For 7 nitrogen-doped crystals, the distance to the site's neighbours and substitution energy were calculated with PBEsol, using the unnamed code. The table collects the results.

| crystal | crystal structure | defect | mean distance to neighbours (Å) | substitution energy (eV) |
|---|---|---|---|---|
| Zr2Al4C5 | R-3m | N-doped, cell of 33 atoms | 2.051 | -3.454 |
| Na2BiSbO4 | C2 | N-doped, cell of 32 atoms | 2.260 | 4.435 |
| CaCuO2 | P4/mmm | N-doped, cell of 32 atoms | 1.853 | 4.359 |
| Ba2NbGaO6 | P4/mmm | N-doped, cell of 40 atoms | 1.975 | 5.165 |
| Ba2CuO3 | Immm | N-doped, cell of 30 atoms | 1.970 | 4.145 |
| Si3Ge3SnC | Pmm2 | N-doped, cell of 32 atoms | 2.144 | -1.732 |
| Mg2ZnCdO4 | P3m1 | N-doped, cell of 32 atoms | 2.003 | 4.302 |

For these crystals, the distance to the site's neighbours and the substitution energy appear unrelated. Of all entries, N-doped Ba2NbGaO6 shows the highest substitution energy and N-doped Zr2Al4C5 the lowest substitution energy.

Neutral defects only. The reference for exchanged atoms is the pure elements.